This table brings together 15 crystals that contain silicon and their formation energy and mean nearest-neighbour distance. The numbers come from MACE-MPA-0+D3(BJ) calculations run in MACE. Unlike the other columns, the mean atomic mass needs no calculation: it comes straight from the formula.

| crystal | structure | formation energy (eV/atom) | mean nearest-neighbour distance (Å) | mean atomic mass (u) |
|---|---|---|---|---|
| ZrSiO4 | I4_1/a | -3.2936 | 1.7445 | 30.6 |
| Hf2SiGeO8 | I-4 | -3.1195 | 1.7941 | 48.8 |
| Zr2TiSi3O12 | P2 | -3.0819 | 1.6974 | 28.1 |
| TiSiO4 | F-43m | -2.9823 | 1.6549 | 23.3 |
| ZrSi3O8 | P3m1 | -2.9318 | 1.6451 | 25.3 |
| Si3GeO8 | C2 | -2.6934 | 1.6394 | 23.7 |
| KGaSiO4 | P6_3 | -2.5544 | 1.8502 | 28.7 |
| HfSi2SnO8 | P3m1 | -2.5200 | 1.7390 | 40.1 |
| SiGeO4 | I4_1md | -2.3830 | 1.7919 | 27.5 |
| Si2CO6 | C2 | -2.3138 | 1.4926 | 18.2 |
| SiGeO4 | P6_3mc | -2.3116 | 1.6326 | 27.5 |
| Si2GeN4 | P2_1/m | -0.9237 | 1.7463 | 26.4 |
| Si3Ge3N8 | P-6 | -0.7434 | 1.7634 | 29.6 |
| Zn2Ag4Si2S7O | P1 | -0.6606 | 2.1533 | 53.7 |
| Ag2HgSiTe3S | Cm | -0.1108 | 2.4594 | 107.4 |

Of all the crystals in the table, Ag2HgSiTe3S has the largest mean nearest-neighbour distance at 2.4594 Å, while Si2CO6 has the smallest mean nearest-neighbour distance at 1.4926 Å. The mean atomic mass and the mean nearest-neighbour distance mostly go up together in this table: a higher mean atomic mass usually comes with a larger mean nearest-neighbour distance. Not all crystals follow this pattern. The mean atomic mass is higher for HfSi2SnO8 (40.1 u) than for SiGeO4 (I4_1md) (27.5 u), whereas the mean nearest-neighbour distance of HfSi2SnO8 (1.7390 Å) is smaller than that of SiGeO4 (I4_1md) (1.7919 Å). Zr2TiSi3O12 is a further exception. Its mean atomic mass is higher than that of Si2GeN4 (28.1 u against 26.4 u), yet its mean nearest-neighbour distance is smaller than that of Si2GeN4 (1.6974 Å against 1.7463 Å).